For 9 crystals of space group R-3m that contain tellurium, the longitudinal speed of sound and elastic constant C12 were calculated with SevenNet-0 using SevenNet, and the results are collected below.

```
crystal    longitudinal speed of sound (km/s)  C12 (GPa)
CuBiTe2                                 3.021       49.5
KBiTe2                                  2.671       15.6
Eu2TeSe                                 3.095       18.4
Co3Sn2Te2                               4.457       94.4
TiSn3Te8                                1.649       10.5
LiBiTe2                                 2.863       21.2
NaBiTe2                                 2.703       15.5
GdScTe2                                 3.621       32.3
In2TeS                                  3.104       51.6
```

A higher longitudinal speed of sound mostly goes with a higher elastic constant C12, though not in every case. The trend does not hold for Eu2TeSe and CuBiTe2, among others: Eu2TeSe has the higher longitudinal speed of sound of the two (3.095 km/s against 3.021 km/s) but a lower elastic constant C12 (18.4 GPa against 49.5 GPa). Going down the group, the longitudinal speed of sound falls at each step: LiBiTe2 2.863 km/s, NaBiTe2 2.703 km/s, KBiTe2 2.671 km/s.